**Change in volume per atom, substitution energy and distance to the site's neighbours of silicon-doped crystals that contain nitrogen**

Below are the change in volume per atom, substitution energy and distance to the site's neighbours of 12 silicon-doped crystals that contain nitrogen. They were calculated with MACE 0.3.16, using MACE-MPA-0+D3(BJ).

| crystal | crystal structure | defect | change in volume (%) | substitution energy (eV) | mean distance to neighbours (Å) |
|---|---|---|---|---|---|
| GaN | zinc blende | Si-doped, cell of 54 atoms | -0.89 | -1.28 | 1.7894 |
| ScAlGaN3 | P3m1 | Si-doped, cell of 36 atoms | -1.48 | -1.25 | 1.7896 |
| Al3AsPN | P3m1 | Si-doped, cell of 24 atoms | 0.30 | 2.47 | 2.3812 |
| GaIn5As2N4 | P31m | Si-doped, cell of 36 atoms | -0.63 | 1.22 | 2.4686 |
| Y2ScInN4 | I-4m2 | Si-doped, cell of 32 atoms | 4.02 | 4.73 | 2.5551 |
| ScAlN2 | R-3m | Si-doped, cell of 32 atoms | -0.82 | 1.02 | 1.9994 |
| Ga5InN6 | P3m1 | Si-doped, cell of 36 atoms | -1.03 | -0.88 | 1.7909 |
| InAlN2 | P3m1 | Si-doped, cell of 36 atoms | 4.41 | 3.69 | 2.3688 |
| Ca2NCl | R-3m | Si-doped, cell of 28 atoms | 5.91 | 3.54 | 2.7227 |
| Ge3N4 | I-43d | Si-doped, cell of 28 atoms | 6.00 | 2.25 | 2.1482 |
| Ga6AsN5 | P31m | Si-doped, cell of 36 atoms | -0.87 | -0.89 | 1.8102 |
| ScAl2InN4 | I-4 | Si-doped, −1% biaxial strain in the (001) plane, cell of 32 atoms | -2.65 | -2.09 | 1.8128 |

As a tendency, the substitution energy was higher for crystals with a larger distance to the site's neighbours. Si-doped GaIn5As2N4 was an exception when compared with Si-doped InAlN2. Its distance to the site's neighbours was larger, 2.4686 Å against 2.3688 Å, and yet its substitution energy was lower, 1.22 eV against 3.69 eV. Averaged over the 5 crystals that contain gallium, the distance to the site's neighbours was 1.9297 Å. For the remaining crystals the mean was 2.2840 Å. At 2.7227 Å, Si-doped Ca2NCl showed the largest distance to the site's neighbours of the table. Si-doped GaN showed the smallest distance to the site's neighbours, at 1.7894 Å.